**Calculated elastic constant C13, elastic constant C33 and Debye temperature of crystals that contain zinc**

The table lists the calculated elastic constant C13, elastic constant C33 and Debye temperature of 10 crystals that contain zinc, obtained at the LDA level with VASP.

| crystal | C13 (GPa) | C33 (GPa) | elastic Debye temperature (K) |
|---|---|---|---|
| Zn5TeSe4 (R3m) | 40.3 | 122.00 | 269 |
| Mg3ZnSe4 (P4/mmm) | 40.9 | 138.32 | 382 |
| Zn3TeS2 (P3m1) | 42.2 | 135.92 | 302 |
| ZnHg3Te4 (P-4m2) | 42.3 | 62.44 | 156 |
| ZnCdTe2 (P-4m2) | 42.6 | 68.30 | 192 |
| Zn3CdSe3S (R3m) | 47.0 | 120.72 | 263 |
| Zn3Cd2Se2S3 (R3m) | 48.3 | 128.66 | 264 |
| Mg2ZnO3 (P-3m1) | 100.2 | 355.84 | 738 |
| MgHf2ZnO6 (R3) | 104.3 | 243.06 | 432 |
| ZnGeN2 (R-3m) | 104.4 | 448.45 | 611 |

Crystals with a higher elastic constant C33 mostly had a higher Debye temperature as well. Not every pair followed this tendency. Zn3Cd2Se2S3 had the higher elastic constant C33 (128.66 GPa against 122.00 GPa for Zn5TeSe4), yet its Debye temperature was lower: 264 K against 269 K. No crystal in the table exceeded the Debye temperature of Mg2ZnO3, which came to 738 K, and none fell below the 156 K of ZnHg3Te4. Averaged over the 3 crystals that contain magnesium, the Debye temperature came to 517 K. For the others it was 294 K.